Listed below are the effective hole mass, band gap and effective electron mass of 9 crystals of space group P3m1, as calculated with WC in SIESTA. The geometries come from an earlier relaxation with r2SCAN. No calculation is needed for the mean atomic mass, which follows from the formula alone.

```json
[
  {"crystal": "Sc2BN3", "hole mass (mₑ)": 1.8, "mean atomic mass (u)": 24, "band gap (eV)": 1.8, "electron mass (mₑ)": 0.29},
  {"crystal": "Al3Ga3AsP5", "hole mass (mₑ)": 0.3, "mean atomic mass (u)": 43, "band gap (eV)": 1.2, "electron mass (mₑ)": 0.30},
  {"crystal": "Y3Sc2InN6", "hole mass (mₑ)": 0.4, "mean atomic mass (u)": 46, "band gap (eV)": 0.4, "electron mass (mₑ)": 0.30},
  {"crystal": "ScInN2", "hole mass (mₑ)": 0.5, "mean atomic mass (u)": 47, "band gap (eV)": 1.0, "electron mass (mₑ)": 0.20},
  {"crystal": "Mg4TeSe3", "hole mass (mₑ)": 0.5, "mean atomic mass (u)": 58, "band gap (eV)": 1.7, "electron mass (mₑ)": 0.19},
  {"crystal": "Zn3HgS4", "hole mass (mₑ)": 0.5, "mean atomic mass (u)": 66, "band gap (eV)": 0.8, "electron mass (mₑ)": 0.13},
  {"crystal": "Al2In4As5P", "hole mass (mₑ)": 0.1, "mean atomic mass (u)": 77, "band gap (eV)": 0.3, "electron mass (mₑ)": 0.03},
  {"crystal": "Zn4TeSe3", "hole mass (mₑ)": 0.3, "mean atomic mass (u)": 78, "band gap (eV)": 0.6, "electron mass (mₑ)": 0.09},
  {"crystal": "Zn6Te3Se2S", "hole mass (mₑ)": 0.3, "mean atomic mass (u)": 80, "band gap (eV)": 0.6, "electron mass (mₑ)": 0.10}
]
```

Sorting by band gap brings out a trend: the effective hole mass is mostly larger where the band gap is larger, even if not in every case. For Al3Ga3AsP5 and Y3Sc2InN6 the tendency is reversed: band gap 1.2 eV against 0.4 eV, effective hole mass 0.3 mₑ against 0.4 mₑ, so Al3Ga3AsP5 has the larger band gap but the smaller effective hole mass. The 3 crystals that contain indium have a mean band gap of 0.6 eV. For the others, the mean is 1.1 eV.